Density, Young's modulus and Debye temperature of crystals that contain beryllium

For 9 crystals that contain beryllium I computed the density, Young's modulus and Debye temperature using MACE-MPA-0 as implemented in MACE 0.3.16. The values are collected below.

```
crystal,density (g/cm³),Young's modulus (GPa),elastic Debye temperature (K)
Be4CdAu3 (R3),11.5,115.11,270
Zn4BeSe5 (I-4),4.9,76.45,288
BeTeO4 (I-4),3.8,47.49,307
BeSeO4 (I-4),3.1,67.53,420
Ti3Be2Ga (P-3m1),4.7,120.69,432
VMnBe (Ama2),5.9,199.55,540
Be3CoO4 (Amm2),3.7,165.65,675
MgBeO2 (Cm),2.8,162.65,733
BeGeN2 (I-42d),4.8,347.57,851
```

In this set the Debye temperature is lowest for Be4CdAu3 (270 K) and highest for BeGeN2 (851 K). Where the Young's modulus is higher, the Debye temperature tends to be higher too, with some exceptions. An exception I find is Be4CdAu3, whose Young's modulus (115.11 GPa) is higher than that of BeTeO4 (47.49 GPa) while its Debye temperature (270 K) is lower than that of BeTeO4 (307 K).